### Density of states near the Fermi level and substitution energy computed for bismuth-doped crystals

For 13 bismuth-doped crystals, the density of states near the Fermi level and substitution energy were calculated with PBEsol in GPAW and are given in the table.

| crystal | crystal structure | defect | DOS within 0.4 eV of the Fermi level (states/eV per atom) | substitution energy (eV) |
|---|---|---|---|---|
| WSiGe | Amm2 | Bi-doped, cell of 24 atoms | 0.240 | 2.8 |
| Si5Ge4C | R3m | Bi-doped, cell of 30 atoms | 0.137 | 1.4 |
| Zn | fcc | Bi-doped, cell of 27 atoms | 0.273 | 1.3 |
| Cr2CuSe4 | spinel | Bi-doped, cell of 28 atoms | 0.304 | 1.2 |
| ScTaGe2Te2 | P4mm | Bi-doped, cell of 24 atoms | 0.332 | 1.2 |
| Si4Ge3Sn | P3m1 | Bi-doped, cell of 32 atoms | 0.167 | 0.9 |
| SiGe2Pb | P-4m2 | Bi-doped, cell of 32 atoms | 0.176 | 0.7 |
| ZrAg5Sn2 | Pmm2 | Bi-doped, cell of 32 atoms | 0.443 | 0.6 |
| CoSbS | Pmn2_1 | Bi-doped, cell of 24 atoms | 0.284 | 0.6 |
| Cu2Sb | P4/nmm | Bi-doped, cell of 24 atoms | 0.285 | 0.4 |
| GeSb2Te4 | R-3m | Bi-doped, cell of 28 atoms | 0.426 | 0.0 |
| Ca2Au2Pb | P4/mbm | Bi-doped, cell of 30 atoms | 0.437 | -0.4 |
| RbKWCl6 | F-43m | Bi-doped, cell of 36 atoms | 0.648 | -1.0 |

A substitution energy of 2.8 eV is calculated for Bi-doped WSiGe, the highest value in the table. The lowest, -1.0 eV, belongs to Bi-doped RbKWCl6. Crystals with a higher substitution energy tend to have a lower density of states near the Fermi level.

This does not hold for Bi-doped Zn and Bi-doped Si4Ge3Sn. The substitution energy of Bi-doped Zn is higher, 1.3 eV against 0.9 eV, while its density of states near the Fermi level is higher, 0.273 states/eV per atom against 0.167 states/eV per atom. The 4 crystals that contain silicon have a mean substitution energy of 1.4 eV, the others one of 0.4 eV. The defects are neutral, and their energies refer to atoms exchanged with the pure elements.